## Calculated change in volume per atom and distance to the site's neighbours of point defects in crystals that contain copper

The table below lists the change in volume per atom and distance to the site's neighbours of 6 point defects in crystals that contain copper, as calculated with r2SCANh in the unnamed code.

```
crystal      crystal structure                      defect  change in volume (%)  mean distance to neighbours (Å)
CuBS2                    I-42d  Ag-doped, cell of 40 atoms                   1.5                           2.4297
ZnCu2SiSe4              Pmn2_1                      25% Cd                   1.5                           2.6361
Cu2ZnSnSe4                 I-4  Te-doped, cell of 32 atoms                   1.1                           2.7251
ZnCuAgSnSe4                I-4  Hf-doped, cell of 32 atoms                  −0.2                           2.5282
InCuSe2                  I-42d  Re-doped, cell of 32 atoms                  −1.7                           2.4114
CuInS2                   I-42d  Ir-doped, cell of 40 atoms                  −1.8                           2.2919
```

Averaged over the 3 crystals that contain zinc, the change in volume per atom is 0.8 %, and averaged over the others, −0.7 %. For most entries, a larger change in volume per atom is accompanied by a larger distance to the site's neighbours. An exception is found in Ag-doped CuBS2 and Te-doped Cu2ZnSnSe4: Ag-doped CuBS2 has the larger change in volume per atom of the two (1.5 % against 1.1 %), yet its distance to the site's neighbours is smaller than that of Te-doped Cu2ZnSnSe4 (2.4297 Å against 2.7251 Å).